### Results for titanium-doped crystals that contain oxygen: gap between filled and empty levels and distance to the site's neighbours

We report the calculated gap between filled and empty levels and distance to the site's neighbours of 8 titanium-doped crystals that contain oxygen. All values come from PBEsol runs in VASP 6.6.1.

```
crystal    crystal structure                      defect  gap between filled and empty levels (eV)  mean distance to neighbours (Å)
LuH3O3                  P6_3  Ti-doped, cell of 28 atoms                                     0.000                             2.35
ScGaO3                   R3c  Ti-doped, cell of 40 atoms                                     0.000                             2.05
Sc2SnPbO6                 R3  Ti-doped, cell of 30 atoms                                     0.189                             2.00
ZrSn3O8                 Immm  Ti-doped, cell of 24 atoms                                     1.925                             1.99
Mg2ZrO4                 Imma  Ti-doped, cell of 28 atoms                                     3.074                             1.99
NbCuO3                  R-3c  Ti-doped, cell of 40 atoms                                     0.000                             1.98
TaNbO5                    Pm  Ti-doped, cell of 28 atoms                                     0.000                             1.98
GeO2                P4_2/mnm  Ti-doped, cell of 24 atoms                                     1.835                             1.94
```

The distance to the site's neighbours varies without a discernible dependence on the gap between filled and empty levels.